### Data for films that contain silicon: electron affinity, minimum direct gap and ionisation energy

For each of 11 films that contain silicon, the table gives the electron affinity, minimum direct gap and ionisation energy as calculated with revTPSS in VASP 6.6.1. Before the calculations reported here, each structure was relaxed using PBEsol.

| crystal | crystal structure | film | electron affinity (eV) | minimum direct gap (eV) | ionisation energy (eV) |
|---|---|---|---|---|---|
| SiGeO4(110) | C222_1 | 10.0 Å | 4.125 | 4.1 | 8.11 |
| NaSi2N3(110) | Cmc2_1 | 9.5 Å | 1.216 | 3.4 | 4.44 |
| MgSiO3(100) | – | 10 Å, Si at the surface | 3.085 | 3.4 | 6.49 |
| Si5Se2O8(0001) | – | 9 Å, Se at the surface | 3.912 | 2.7 | 6.59 |
| Si3N4(0001) | – | 7 Å, N at the surface | 3.717 | 2.1 | 5.79 |
| SiO2(100) | P2_1 | 13.1 Å | 4.542 | 2.0 | 6.51 |
| SnSiO4(010) | Cmmm | 16.1 Å | 5.498 | 1.7 | 7.13 |
| HfSiO4(010) | Cmmm | 13.0 Å | 5.648 | 1.6 | 7.25 |
| SiGe(110) | zinc blende | 5.9 Å, H-capped | 3.255 | 1.5 | 4.78 |
| Si2GeN4(010) | P2_1/m | 7.4 Å | 4.608 | 1.2 | 5.84 |
| TiSiO4(100) | Cmmm | 15.6 Å | 6.457 | 1.1 | 7.53 |

The table shows a broad positive relation between ionisation energy and electron affinity: a higher ionisation energy usually accompanies a larger electron affinity. Counter to this, SiGeO4(110) combines a higher ionisation energy than SnSiO4(010) (8.11 eV against 7.13 eV) with a smaller electron affinity (4.125 eV against 5.498 eV). Within the table, the 7 crystals that contain oxygen show a mean ionisation energy of 7.09 eV, compared with 5.21 eV for those that do not. SiGeO4(110) has the highest ionisation energy in the table, 8.11 eV. The lowest is that of NaSi2N3(110), 4.44 eV.